# Table of density of states near the Fermi level, maximum shift of a host atom and outward shift of the neighbours for point defects in crystals that contain tellurium

The table below lists the density of states near the Fermi level, maximum shift of a host atom and outward shift of the neighbours of 7 point defects in crystals that contain tellurium, calculated with rev-vdW-DF2 in Quantum ESPRESSO 7.5.

| crystal | crystal structure | defect | DOS within 0.4 eV of the Fermi level (states/eV per atom) | max. shift of a host atom (Å) | mean outward shift of neighbours (Å) |
|---|---|---|---|---|---|
| NbMoTe2Se2 | P-6m2 | Mo vacancy, cell of 23 atoms | 0.67 | 0.08 | -0.1 |
| TiMoTe2Se2 | P-6m2 | Ti vacancy, cell of 23 atoms | 0.38 | 0.04 | 0.0 |
| GaGe2SbTe5 | P3m1 | Ge-on-Sb antisite, cell of 36 atoms | 0.36 | 0.15 | -0.1 |
| NbWTe2Se2 | P3m1 | W vacancy, cell of 23 atoms | 0.67 | 0.37 | 0.0 |
| NbMoTeSe3 | P3m1 | Mo-on-Nb antisite, cell of 24 atoms | 0.41 | 0.10 | 0.0 |
| TiWTe2Se2 | P-6m2 | Se-on-Te antisite, cell of 24 atoms | 0.45 | 0.05 | -0.1 |
| Hf2TeSeS2 | Pm | Te vacancy, cell of 23 atoms | 0.37 | 0.32 | 0.3 |

Plotting the outward shift of the neighbours against the density of states near the Fermi level for these entries gives no recognizable trend. The 3 crystals that contain niobium have a mean density of states near the Fermi level of 0.58 states/eV per atom. The others have a mean of 0.39 states/eV per atom.